Data set of point defects in crystals that contain platinum with defect formation energy and density of states near the Fermi level

Listed below are the defect formation energy and density of states near the Fermi level of 9 point defects in crystals that contain platinum, as calculated with PBEsol in ABINIT 10.8.3.

```
crystal,crystal structure,defect,defect formation energy (eV),DOS within 0.4 eV of the Fermi level (states/eV per atom)
Pt2MoSi3,Pmc2_1,"Pt-on-Mo antisite, cell of 24 atoms",1.089,0.240
Pt2Si,P-62m,"Si-on-Pt antisite (4-fold site), cell of 27 atoms",4.299,0.257
AlGaPt10P2,Pmmm,"Al-on-Pt antisite (site 4 of 4), cell of 28 atoms",0.054,0.326
Y2Pt2SiTe,R3m,"Pt-on-Te antisite, cell of 24 atoms",1.821,0.335
Ag3Pt,Cu3Au type,"Pt-on-Ag antisite, cell of 32 atoms",0.150,0.372
AlPtMo6,Pm-3,"Mo vacancy, cell of 31 atoms",3.196,0.752
PtMo3,Pm-3n,"Pt vacancy, cell of 31 atoms",3.580,0.955
TiPt,Pmma,"Ti vacancy, cell of 31 atoms",2.473,0.999
AuPt3,C2/c,"Pt-on-Au antisite, cell of 32 atoms",0.057,1.191
```

Of all entries, the Pt-on-Au antisite in AuPt3 has the highest density of states near the Fermi level (1.191 states/eV per atom) and the Pt-on-Mo antisite in Pt2MoSi3 the lowest (0.240 states/eV per atom). Between defect formation energy and density of states near the Fermi level there is no evident trend across the listed crystals. The 3 crystals that contain silicon have a mean density of states near the Fermi level of 0.277 states/eV per atom. For the others, the mean is 0.766 states/eV per atom. For the defects, which are all neutral, energies are given relative to the pure elements as the source and sink of atoms.